# Table of minimum direct gap, ionisation energy and electron affinity for films that contain sulfur

Below you'll find 14 films that contain sulfur with their minimum direct gap, ionisation energy and electron affinity. These are calculated values. The method was PBEsol, run in GPAW.

```
crystal         crystal structure                     film  minimum direct gap (eV)  ionisation energy (eV)  electron affinity (eV)
Mg3Se2S(11-20)               P3m1                    4.1 Å                    2.821                     6.1                    3.34
CdS(110)              zinc blende                   10.3 Å                    1.531                     5.9                    4.41
AgGaS2(110)                 I-42d                   16.0 Å                    1.424                     5.9                    4.49
CdHgS2(11-20)                P3m1                    4.2 Å                    1.882                     5.9                    4.01
ZnHgSeS(11-20)               P3m1                    8.0 Å                    1.318                     5.7                    4.36
CdPbSeS(11-20)                R3m                    4.2 Å                    1.641                     5.2                    3.56
Na4Li2S3(111)                   –  11 Å, Li at the surface                    2.708                     5.2                    2.44
ScCuS2(11-20)                P3m1                    5.6 Å                    1.068                     5.0                    4.05
Sn2TeS(11-20)                R-3m                    4.3 Å                    1.325                     4.8                    3.70
K2S3(100)                  Cmc2_1                    7.1 Å                    1.656                     4.7                    3.01
PbSnS2(110)                P4/mmm                    5.9 Å                    1.288                     4.3                    3.02
Na3LiS4(11-20)              P-6m2                    8.6 Å                    1.254                     4.1                    2.89
BaAg2S2(11-20)              P-3m1                    8.6 Å                    1.063                     4.0                    2.98
BaS(110)                rock salt                   15.7 Å                    1.633                     3.8                    2.25
```

Crystals with a larger electron affinity mostly have a higher ionisation energy as well. It is a tendency, not a strict rule. Against this, ZnHgSeS(11-20) has a larger electron affinity than Mg3Se2S(11-20) (4.36 eV against 3.34 eV). Its ionisation energy, 5.7 eV, is lower than that of Mg3Se2S(11-20), 6.1 eV.